Below are 7 films with (11-20) faces with their minimum direct gap, electron affinity and ionisation energy, each calculated with LDA using GPAW 26.7.0. The structures were relaxed beforehand with r2SCAN.

| crystal | crystal structure | film | minimum direct gap (eV) | electron affinity (eV) | ionisation energy (eV) |
|---|---|---|---|---|---|
| AlGeP(11-20) | P3m1 | 7.8 Å | 0.622 | 4.6 | 5.2 |
| CuSiAsS(11-20) | R3m | 3.8 Å | 1.296 | 4.3 | 5.6 |
| Ga2InSbAs2(11-20) | P3m1 | 4.3 Å | 1.502 | 4.0 | 5.3 |
| ZnCdTe2(11-20) | P3m1 | 8.8 Å | 1.631 | 4.0 | 5.6 |
| CdS(11-20) | wurtzite | 8.3 Å | 1.686 | 4.6 | 6.3 |
| Ga2AsN(11-20) | R3m | 3.6 Å | 2.215 | 3.7 | 5.7 |
| Zn2BeS3(11-20) | P3m1 | 7.3 Å | 2.835 | 3.6 | 6.4 |

The minimum direct gap is largest for Zn2BeS3(11-20) (2.835 eV) and smallest for AlGeP(11-20) (0.622 eV). Where the minimum direct gap is larger, the ionisation energy is mostly higher as well. Ga2InSbAs2(11-20) runs against this: its minimum direct gap is larger than that of CuSiAsS(11-20) (1.502 eV against 1.296 eV), but its ionisation energy is lower (5.3 eV against 5.6 eV).